# Crystals of the Cu3Au type, computed density and lattice parameter a

For 11 crystals of the Cu3Au type, density and lattice parameter a were computed. The method was LDA, and the program was GPAW. The table shows the results. The column for mean atomic mass is not a result of the calculations. It is taken from the formula.

```
crystal  density (g/cm³)  a (Å)  mean atomic mass (u)
Fe3Ge                9.0   3.54                    60
LiAu3               15.9   3.97                   149
MnZn3                8.6   3.65                    63
AgIr3               19.9   3.85                   171
ZnAg3               10.5   3.95                    97
AuBi3               13.1   4.71                   206
CdAg3               10.9   4.05                   109
TaCo3               13.2   3.56                    89
AlCu3                7.8   3.59                    54
LaBi3               10.8   4.89                   191
Pt3Ru               19.9   3.85                   172
```

Crystals with a higher mean atomic mass mostly have a larger lattice parameter a as well. Pt3Ru and CdAg3 break the trend. The mean atomic mass is higher for Pt3Ru (172 u) than for CdAg3 (109 u). The lattice parameter a is smaller for Pt3Ru (3.85 Å) than for CdAg3 (4.05 Å). The lattice parameter a is largest for LaBi3 (4.89 Å) and smallest for Fe3Ge (3.54 Å).